# Fermi velocity and density of states near the Fermi level calculated for crystals that contain phosphorus

PBEsol calculations with Elk were performed for 11 crystals that contain phosphorus, and the resulting Fermi velocity and density of states near the Fermi level are given in the table. The mean atomic mass is not a calculated result but follows directly from the chemical formula.

| crystal | mean Fermi velocity (×10⁵ m/s) | DOS within 0.2 eV of the Fermi level (states/eV per atom) | mean atomic mass (u) |
|---|---|---|---|
| WP (WC type) | 6.9 | 0.38 | 107.41 |
| SnP (rock salt) | 14.0 | 0.32 | 74.84 |
| SnP (I4mm) | 13.6 | 0.25 | 74.84 |
| SnP (zinc blende) | 4.8 | 1.01 | 74.84 |
| SnP (P-3m1) | 4.9 | 0.22 | 74.84 |
| InBSbP (Pmm2) | 6.9 | 0.44 | 69.59 |
| MoP (WC type) | 6.3 | 0.38 | 63.46 |
| NbP (zinc blende) | 3.0 | 1.01 | 61.94 |
| BSbP2 (P-4m2) | 7.8 | 0.32 | 48.63 |
| CrP (NiAs type) | 3.5 | 0.60 | 41.48 |
| BP (NiAs type) | 10.5 | 0.27 | 20.89 |

In most cases, the density of states near the Fermi level is lower where the Fermi velocity is higher. An exception is provided by SnP (rock salt) and SnP (P-3m1): SnP (rock salt) has the higher Fermi velocity (14.0 ×10⁵ m/s against 4.9 ×10⁵ m/s), yet its density of states near the Fermi level is higher (0.32 states/eV per atom against 0.22 states/eV per atom).